**Band gap, ionisation energy and electron affinity of films that contain nitrogen**

We consider 7 films that contain nitrogen. Their band gap, ionisation energy and electron affinity were calculated at the TASK level with VASP and are listed in the table. The calculations start from structures that had been relaxed with HSE06.

```
crystal	crystal structure	film	band gap (eV)	ionisation energy (eV)	electron affinity (eV)
Ba3ZnN2O(110)	P4/mmm	14.4 Å	1.28	1.881	0.60
Mg3N2(10-10)	P6_3/mmc	9.0 Å	1.38	2.766	1.39
CdGeN2(010)	Pna2_1	13.7 Å	1.95	5.641	3.69
InAlN2(100)	Pna2_1	8.6 Å	2.08	5.213	3.13
TaNO(100)	P2_1/c	14.7 Å	2.47	6.879	4.41
HC2N3(110)	Cmc2_1	11.6 Å	3.75	6.672	2.92
SiN2(001)	Pa-3	11.1 Å	4.84	5.874	1.03
```

The values of the band gap span a range between Ba3ZnN2O(110), at 1.28 eV, and SiN2(001), at 4.84 eV. A higher ionisation energy is mostly accompanied by a larger band gap in this set, though not in every case. Compared with SiN2(001), TaNO(100) has a higher ionisation energy (6.879 eV versus 5.874 eV) but a band gap that is smaller (2.47 eV versus 4.84 eV), contrary to the general tendency.